**Crystals that contain aluminium and their effective hole mass, effective electron mass and volume per atom**

The effective hole mass, effective electron mass and volume per atom of 11 crystals that contain aluminium were computed with PBE in VASP 6.6.1. The table collects the results. The mean atomic mass follows directly from the formula and was not calculated.

| crystal | hole mass (mₑ) | mean atomic mass (u) | electron mass (mₑ) | volume per atom (Å³) |
|---|---|---|---|---|
| Al6BiSb5 (P-4m2) | 0.134 | 81.6 | 0.059 | 30.7 |
| Al4GaSb5 (R3m) | 0.115 | 78.6 | 0.054 | 30.2 |
| Al5GaSb2As4 (Pmm2) | 0.199 | 62.3 | 0.086 | 25.6 |
| Ga3AlAs4 (P-43m) | 0.088 | 67.0 | 0.035 | 23.7 |
| Al4AsP3 (I2_12_12_1) | 0.319 | 34.5 | 0.331 | 21.5 |
| Y4AlGa3N8 (Pm) | 1.796 | 44.0 | 0.257 | 15.1 |
| Al3GaH12 (R-3m) | 0.631 | 10.2 | 0.450 | 11.9 |
| YScAlN3 (Pm) | 0.756 | 33.8 | 0.346 | 11.8 |
| BaHfAl2O6 (R32) | 1.112 | 46.6 | 0.515 | 11.2 |
| YScAl2O6 (P3m1) | 1.294 | 28.4 | 0.435 | 11.1 |
| Li4AlGa3O8 (P-3m1) | 1.403 | 24.5 | 0.367 | 10.9 |

The effective electron mass tends to fall as the volume per atom rises. Compare Al6BiSb5 and Ga3AlAs4. The volume per atom is 30.7 Å³ for Al6BiSb5 and 23.7 Å³ for Ga3AlAs4. The effective electron mass of Al6BiSb5, 0.059 mₑ, is nevertheless larger than that of Ga3AlAs4, 0.035 mₑ.

A second deviation occurs for Al3GaH12 and Li4AlGa3O8. Although the volume per atom of Al3GaH12 is larger (11.9 Å³ against 10.9 Å³), its effective electron mass is larger (0.450 mₑ against 0.367 mₑ). Crystals that contain antimony (3 of them) have a mean volume per atom of 28.8 Å³, compared with 14.7 Å³ for the others. At 30.7 Å³, the volume per atom of Al6BiSb5 is the largest in the set. The volume per atom of Li4AlGa3O8 is the smallest, at 10.9 Å³.